# Table of volume per atom and maximum atomic spin moment for crystals of space group P-3m1

For 15 crystals of space group P-3m1 I have put together the volume per atom and maximum atomic spin moment below. None of these numbers are measured. They come from PBEsol calculations run in VASP.

```
crystal	volume per atom (Å³)	max. spin moment of an atom (μB)
Sr2VSnS6	22.101	1.1
Cs2HfTiBr6	30.612	1.2
Rb2ZnNiCl6	24.427	1.4
Co3Ni2	10.369	1.6
SrMn2P2	17.379	1.8
NbCrRu4N6	9.494	1.9
Mn9Cu3CN2	10.479	1.9
MnAg2N2	11.515	2.5
Fe3Pd	12.431	2.9
CrAuTe2	22.554	3.1
Na2MnO2	14.237	3.8
MnZnTe2	22.806	4.0
CaMn2S3	18.184	4.2
Dy2CF2	14.555	4.8
Gd2SeO2	17.537	6.8
```

Knowing the maximum atomic spin moment of a crystal here tells you little about its volume per atom. The maximum atomic spin moment ranges from 1.1 μB for Sr2VSnS6 up to 6.8 μB for Gd2SeO2.